Table of minimum direct gap, electron affinity and ionisation energy for films with (100) faces

This entry recorded the minimum direct gap, electron affinity and ionisation energy of 15 films with (100) faces. All values were calculated at the revTPSS level with VASP. The geometries used here came from an earlier relaxation with PBEsol.

```
crystal         crystal structure                     film  minimum direct gap (eV)  electron affinity (eV)  ionisation energy (eV)
GePbSeS(100)               Pmn2_1                   10.2 Å                    0.789                     3.9                   4.398
GaIn2As3(100)               I-4m2                    8.4 Å                    0.986                     3.9                   4.887
YSc2InN4(100)               I-4m2                    6.9 Å                    0.988                     2.7                   3.643
In2TeS(100)                Pmn2_1                    8.4 Å                    1.275                     4.3                   5.338
LaCuSeO(100)               P4/nmm                    8.0 Å                    1.573                     2.1                   3.588
Al2InAs2P(100)              I-4m2                    4.1 Å                    1.765                     3.7                   5.309
Mg2SnO4(100)                 Pbam                    7.8 Å                    2.106                     4.6                   6.519
Mg2SiSnO6(100)                  –  10 Å, Sn at the surface                    2.514                     3.8                   6.354
TiO2(100)                    Pbcn                    9.1 Å                    2.553                     5.2                   7.794
TaNbO5(100)                Pmn2_1                    5.8 Å                    2.626                     3.8                   6.134
BaZnSO(100)                  Cmcm                    3.9 Å                    2.901                     1.9                   4.838
MgSiO3(100)                     –  10 Å, Si at the surface                    3.420                     3.1                   6.489
MgTa2O6(100)             P4_2/mnm                    9.5 Å                    3.452                     4.6                   8.075
SiO2(100)                    P2_1                    8.7 Å                    5.607                     2.8                   8.302
CsHF2(100)                      –    9 Å, F at the surface                    6.669                     0.8                   7.479
```

Crystals with a higher ionisation energy tended to have a larger minimum direct gap as well. Not every crystal followed this tendency. Mg2SnO4(100), with an ionisation energy of 6.519 eV, had a higher ionisation energy than BaZnSO(100) (4.838 eV), yet its minimum direct gap of 2.106 eV was smaller than the 2.901 eV of BaZnSO(100). The largest minimum direct gap was calculated for CsHF2(100), at 6.669 eV, and the smallest minimum direct gap for GePbSeS(100), at 0.789 eV. For the 4 crystals that contain indium, the mean minimum direct gap came to 1.253 eV. The remaining crystals averaged 3.110 eV.